## Calculated minimum optical phonon frequency, Poisson's ratio and shear modulus of crystals that contain antimony

For 13 crystals that contain antimony, the table gives the minimum optical phonon frequency, Poisson's ratio and shear modulus, as calculated with PET-OMAD-S in UPET 0.3.1.

| crystal | min. optical phonon at Γ (cm⁻¹) | Poisson's ratio | shear modulus (GPa) |
|---|---|---|---|
| BSi2Sb (I-42d) | 112.58 | 0.25 | 57 |
| PbSb2O6 (P-31m) | 73.46 | 0.31 | 43 |
| Al3Sb2P (I-4m2) | 60.60 | 0.28 | 31 |
| Li3SbO4 (Pmn2_1) | 94.92 | 0.28 | 31 |
| Al3GaSb2As2 (R3m) | 42.96 | 0.27 | 30 |
| Al2In2SbAs2P (C2) | 54.56 | 0.29 | 29 |
| In4SbP3 (P-43m) | 54.14 | 0.29 | 28 |
| Li2PdSb (F-43m) | 135.39 | 0.33 | 27 |
| Al2InSb3 (P3m1) | 35.81 | 0.27 | 25 |
| Ga2In4Sb3P3 (P3m1) | 25.65 | 0.30 | 25 |
| In4SbAs2P (R3m) | 31.11 | 0.30 | 24 |
| AlIn2SbAs2 (I-4m2) | 41.19 | 0.30 | 23 |
| NaTlSb2S4 (C2/m) | 43.94 | 0.29 | 19 |

- Of all entries, Li2PdSb has the highest minimum optical phonon frequency and Ga2In4Sb3P3 the lowest: 135.39 cm⁻¹ and 25.65 cm⁻¹.
- The minimum optical phonon frequency tends to be higher where the shear modulus is higher.
- Al3Sb2P and Li2PdSb go against this. Al3Sb2P has the higher shear modulus (31 GPa against 27 GPa), yet its minimum optical phonon frequency is lower: 60.60 cm⁻¹ against 135.39 cm⁻¹.

These calculations do not show whether all of these crystals can be made. Some of them exist only on paper.